**Calculated change in volume per atom and substitution energy of zinc-doped crystals**

The values in the table below are the change in volume per atom and substitution energy of 19 zinc-doped crystals, calculated with PET-OMat-S using UPET 0.3.1.

| crystal | crystal structure | defect | change in volume (%) | substitution energy (eV) |
|---|---|---|---|---|
| Al2O3 | R-3 | Zn-doped, cell of 40 atoms | 2.5 | 5.6 |
| GaAl3N4 | Pm | Zn-doped, cell of 32 atoms | 1.4 | 3.8 |
| Al2GaInN4 | P-42m | Zn-doped, cell of 32 atoms | 1.3 | 3.5 |
| Co2B | I4/mcm | Zn-doped, cell of 24 atoms | 1.1 | 0.7 |
| AlCuS2 | I-42d | Zn-doped, cell of 32 atoms | 0.8 | 0.3 |
| LiAuS | Fddd | Zn-doped, cell of 24 atoms | 0.7 | 2.0 |
| Li3MgAl4 | P-4m2 | Zn-doped, cell of 32 atoms | 0.6 | 0.0 |
| FeCo | CsCl type | Zn-doped, cell of 32 atoms | 0.6 | 0.4 |
| Ni2Pt2SiGe3 | Pm | Zn-doped, cell of 32 atoms | 0.1 | 1.6 |
| LiH | R-3m | Zn-doped, −2.4% biaxial strain in the (111) plane, cell of 32 atoms | 0.0 | 2.4 |
| GaP | wurtzite | Zn-doped, cell of 36 atoms | 0.0 | 0.5 |
| GaSb | R3m | Zn-doped, −1.5% biaxial strain in the (111) plane, cell of 32 atoms | -0.2 | 0.2 |
| AlGa4As5 | R3m | Zn-doped, cell of 30 atoms | -0.3 | 0.5 |
| Mg4GaBi | R-3m | Zn-doped, cell of 24 atoms | -1.0 | 0.2 |
| ScInN2 | P-3m1 | Zn-doped, cell of 36 atoms | -1.1 | 0.6 |
| InSb | wurtzite | Zn-doped, cell of 36 atoms | -1.3 | 0.3 |
| AlInAs2 | P-4m2 | Zn-doped, cell of 32 atoms | -1.5 | 0.2 |
| In3AsP2 | P3m1 | Zn-doped, cell of 24 atoms | -2.1 | 0.3 |
| Cu3Sn | P6_3/mmc | Zn-doped, cell of 24 atoms | -2.5 | -0.1 |

The change in volume per atom follows the substitution energy fairly well, in the sense that crystals whose substitution energy is higher mostly have a larger change in volume per atom too. Zn-doped ScInN2 and Zn-doped Li3MgAl4 go against the trend. With a substitution energy of 0.6 eV, Zn-doped ScInN2 lies above Zn-doped Li3MgAl4 at 0.0 eV, while its change in volume per atom is smaller, at -1.1 % against 0.6 %.